**Crystals of 5 elements: effective electron mass and band gap**

The table below lists the effective electron mass and band gap of 12 crystals of 5 elements, all calculated with r2SCAN+rVV10 in VASP 6.6.1. The atomic positions and cell shapes come from an earlier relaxation with r2SCAN.

| crystal | electron mass (mₑ) | band gap (eV) |
|---|---|---|
| HfSi2Ge4SnO16 (Cm) | 0.330 | 2.9 |
| KCdCO3F (P-6m2) | 0.434 | 2.6 |
| Bi2Sb2Te4SeS (Cm) | 0.158 | 0.7 |
| MgCdSiGeO6 (R3) | 0.322 | 3.8 |
| AlGa3InSb4As (Cm) | 0.038 | 0.5 |
| CdCu2SiSeS3 (Cm) | 0.186 | 1.2 |
| SrCaZrHfO6 (F-43m) | 0.513 | 4.1 |
| Sc2TaNbN4O2 (Amm2) | 0.456 | 1.6 |
| ZnCdSiGeO6 (R3) | 0.277 | 3.1 |
| ScTaSiGeO8 (I-4m2) | 2.044 | 4.3 |
| Cd2GeSnAsP3 (P1) | 0.063 | 0.7 |
| KZnCO3F (P-6m2) | 0.424 | 2.0 |

As a rule, the band gap and the effective electron mass rise together here, although the rule need not hold for every pair. A case that runs against it is MgCdSiGeO6, whose band gap of 3.8 eV exceeds the 1.6 eV of Sc2TaNbN4O2, while its effective electron mass of 0.322 mₑ is smaller than the value for Sc2TaNbN4O2, 0.456 mₑ. Of the crystals in the table, 8 contain oxygen. Their mean band gap is 3.0 eV, compared with 0.8 eV for all the others.